**Table of maximum gap near the Fermi level, distance to the site's neighbours and change in volume per atom for selenium-doped crystals that contain phosphorus**

For each of 7 selenium-doped crystals that contain phosphorus, the table gives the maximum gap near the Fermi level, distance to the site's neighbours and change in volume per atom as calculated with PBE in VASP.

| crystal | crystal structure | defect | max. gap near the Fermi level (eV) | mean distance to neighbours (Å) | change in volume (%) |
|---|---|---|---|---|---|
| AlP | zinc blende | Se-doped, cell of 32 atoms | 1.42 | 2.558 | 0.386 |
| Al3InAs3P | R3m | Se-doped, cell of 48 atoms | 0.69 | 2.585 | 0.575 |
| GaP | I-4m2 | Se-doped, +2.4% biaxial strain in the (001) plane, cell of 32 atoms | 1.13 | 2.580 | 0.711 |
| Al4InAs2P3 | R3m | Se-doped, cell of 30 atoms | 1.21 | 2.585 | 1.089 |
| InP | Imm2 | Se-doped, −1.2% biaxial strain in the (110) plane, cell of 32 atoms | 0.31 | 2.743 | 1.682 |
| Al2GaAs2P | Pm | Se-doped, cell of 24 atoms | 1.20 | 2.588 | 1.998 |
| Ga4As3P | Amm2 | Se-doped, cell of 32 atoms | 0.24 | 2.601 | 2.324 |

There is a general tendency for a larger distance to the site's neighbours to be accompanied by a smaller maximum gap near the Fermi level. One departure from the tendency involves Se-doped Al4InAs2P3 and Se-doped GaP. Although Se-doped Al4InAs2P3 has the larger distance to the site's neighbours of the two, at 2.585 Å against 2.580 Å, its maximum gap near the Fermi level of 1.21 eV is larger than the 1.13 eV of Se-doped GaP. The 4 crystals that contain aluminium have a mean maximum gap near the Fermi level of 1.13 eV, against 0.56 eV for the rest.